**Crystals that contain potassium: band gap and volume per atom**

Listed are 11 crystals that contain potassium. For each, band gap and volume per atom were calculated with r2SCAN, using the unnamed plane-wave code.

| crystal | structure | band gap (eV) | volume per atom (Å³) |
|---|---|---|---|
| KYCuO3 | Imm2 | 0.000 | 13.346 |
| KAlGe | P4/nmm | 0.000 | 25.415 |
| KEuCu5Pd5 | Cmm2 | 0.000 | 16.934 |
| K3Ag3Bi2 | P-6m2 | 0.000 | 31.677 |
| KSnI3 | cubic perovskite | 0.448 | 48.039 |
| K4MoCO6 | C2 | 0.830 | 16.888 |
| K2TiMoO6 | Amm2 | 1.118 | 12.773 |
| K2Na2IClO | I4mm | 1.857 | 28.535 |
| KCaLuH6 | P-6m2 | 2.332 | 11.878 |
| KTaO3 | R3m | 2.657 | 12.709 |
| K4BrCl3 | R-3m | 5.231 | 32.330 |

Volume per atom: maximum 48.039 Å³ for KSnI3, minimum 11.878 Å³ for KCaLuH6. Band gap and volume per atom show no clear relation in this table. The 5 crystals that contain oxygen have a mean volume per atom of 16.850 Å³. For the others, the mean is 27.712 Å³.